For 8 crystals that contain sulfur, the band gaps were calculated with PBE0 using Quantum ESPRESSO 7.5, and the results are given below. The calculations used crystal structures that had been relaxed beforehand with PBEsol. The mean atomic mass in the table is not a calculated result but follows directly from the formula.

```
crystal            band gap (eV)  mean atomic mass (u)
BeS (zinc blende)          4.799                  20.5
MgS (rock salt)            4.561                  28.2
BPS4 (I-4)                 4.037                  28.3
BaS (rock salt)            3.681                  84.7
MgBeHgS3 (P3m1)            2.935                  55.0
CdS (zinc blende)          2.702                  72.2
MgZnHgS3 (P3m1)            2.524                  64.4
MgCdHgS3 (P3m1)            2.322                  72.2
```

The band gap ranges from 2.322 eV for MgCdHgS3 to 4.799 eV for BeS. Crystals with a larger band gap mostly have a lower mean atomic mass. Compared with MgZnHgS3, BaS has a larger band gap (3.681 eV against 2.524 eV) but a higher mean atomic mass (84.7 u against 64.4 u), which runs against the trend. The 3 crystals that contain mercury have a mean band gap of 2.594 eV, while the others have one of 3.956 eV.